**On the density of states near the Fermi level and defect formation energy of point defects in crystals that contain ruthenium**

We calculated the density of states near the Fermi level and defect formation energy of 16 point defects in crystals that contain ruthenium with PBEsol, using the unnamed code, and the results are given below.

| crystal | crystal structure | defect | DOS within 0.4 eV of the Fermi level (states/eV per atom) | defect formation energy (eV) |
|---|---|---|---|---|
| RuB2 | Pmmn | H interstitial, cell of 25 atoms | 0.294 | 1.34 |
| HfRu | Cmmm | H interstitial, −2% biaxial strain in the (110) plane, cell of 33 atoms | 0.300 | 0.40 |
| RuWO4 | P-42_1m | O vacancy (next to 2 Ru and 1 W), cell of 23 atoms | 0.305 | 4.20 |
| Al3NiRu | I4mm | Ru-on-Ni antisite, cell of 25 atoms | 0.311 | -0.21 |
| CoNi2RuGe4 | Pm | Co vacancy (site 1 of 2), cell of 31 atoms | 0.377 | 0.89 |
| ZrRu | CsCl type | H interstitial, cell of 33 atoms | 0.392 | 0.04 |
| Al3CoRhRu | Amm2 | Rh vacancy, cell of 23 atoms | 0.414 | 2.55 |
| Sc3AuRu2 | P4/mmm | Au-on-Ru antisite, cell of 24 atoms | 0.457 | -0.36 |
| Ti5Ru4W | P4/mmm | Ti-on-W antisite, cell of 40 atoms | 0.515 | -0.18 |
| Al6CoNiRu4 | Cmmm | Co-on-Al antisite (14-fold site), cell of 36 atoms | 0.616 | 2.16 |
| SrRuO3 | Cmcm | O vacancy (5-fold site), cell of 29 atoms | 0.619 | 3.63 |
| Al6CoRh2Ru3 | Cmmm | Al vacancy (14-fold site), cell of 35 atoms | 0.629 | 4.29 |
| Ta6NbCu2Ru5 | Pm | Cu-on-Ru antisite (site 5 of 5), cell of 28 atoms | 0.677 | 1.17 |
| Nb3Ru | P4/mmm | Ru-on-Nb antisite (next to 4 Nb and 4 Ru), cell of 32 atoms | 0.704 | 0.54 |
| Ru7Mo | Cmm2 | Mo vacancy, cell of 31 atoms | 0.886 | 3.20 |
| RuW | WC type | W-on-Ru antisite, cell of 36 atoms | 0.913 | 0.84 |

The values showed no evident connection between density of states near the Fermi level and defect formation energy. Of all entries, the defect formation energy was highest for the Al vacancy in Al6CoRh2Ru3 (4.29 eV) and lowest for the Au-on-Ru antisite in Sc3AuRu2 (-0.36 eV). A close match in density of states near the Fermi level between the H interstitial in HfRu and the O vacancy in RuWO4, 0.300 states/eV per atom and 0.305 states/eV per atom, did not carry over to the defect formation energy, which was 0.40 eV and 4.20 eV.